This table contains 9 films that contain manganese and their maximum atomic spin moment and electron affinity, each calculated with PBEsol in GPAW 26.7.0.

```
crystal,crystal structure,film,max. spin moment of an atom (μB),electron affinity (eV)
MnZnTe2(11-20),R3m,6.5 Å,4.169,4.5
CsKMnH6(110),F-43m,9.0 Å,2.996,3.3
Na2MnCl4(010),Pbam,5.9 Å,4.322,3.3
MnZnS2(11-20),P3m1,7.7 Å,4.175,4.5
MnWO4(001),P2/c,5.0 Å,4.227,4.2
MnCdTe2(11-20),P-3m1,4.1 Å,4.142,4.7
MnHgTeSe(11-20),P3m1,4.4 Å,4.152,4.3
MnO2(001),Pnma,9.2 Å,2.788,6.2
KMnCuS2(100),I-4m2,3.9 Å,3.985,3.0
```

Sorting by the electron affinity does not bring the maximum atomic spin moment into any recognizable order. The maximum atomic spin moment ranges from 2.788 μB for MnO2(001) to 4.322 μB for Na2MnCl4(010).